Calculated maximum atomic spin moments of crystals of space group Cmmm

For 11 crystals of space group Cmmm, the maximum atomic spin moments were calculated with r2SCAN using VASP 6.6.1, and the values are given below. Relaxation of the crystal structures was carried out earlier with PBE+U. The mean atomic mass is included for reference and follows from the formula rather than from the calculations.

```
crystal       max. spin moment of an atom (μB)  mean atomic mass (u)
Ca2Mn3O5                                   4.0                 32.50
VRh3O6                                     1.8                 45.57
Ba2La2Cr4O11                               2.8                 49.29
K2Ta5CrO15                                 3.2                 55.43
Rb4ZnCo3F12                                2.8                 40.60
Ba2Y2Mn4O11                                3.7                 44.64
NaLa4MnO8                                  3.6                 54.40
Ba4TaCoO8                                  3.0                 65.51
K2YV5O15                                   0.0                 28.77
La4FeCoO8                                  3.8                 57.03
NaLa4CoO8                                  0.0                 54.68
```

The mean atomic mass of NaLa4MnO8, 54.40 u, is close to that of NaLa4CoO8, 54.68 u. The maximum atomic spin moment, however, is 3.6 μB for NaLa4MnO8 and 0.0 μB for NaLa4CoO8. In this set, the mean atomic mass and the maximum atomic spin moment appear to be unrelated. The mean maximum atomic spin moment is 3.8 μB for the 3 crystals that contain manganese and 2.2 μB for all others.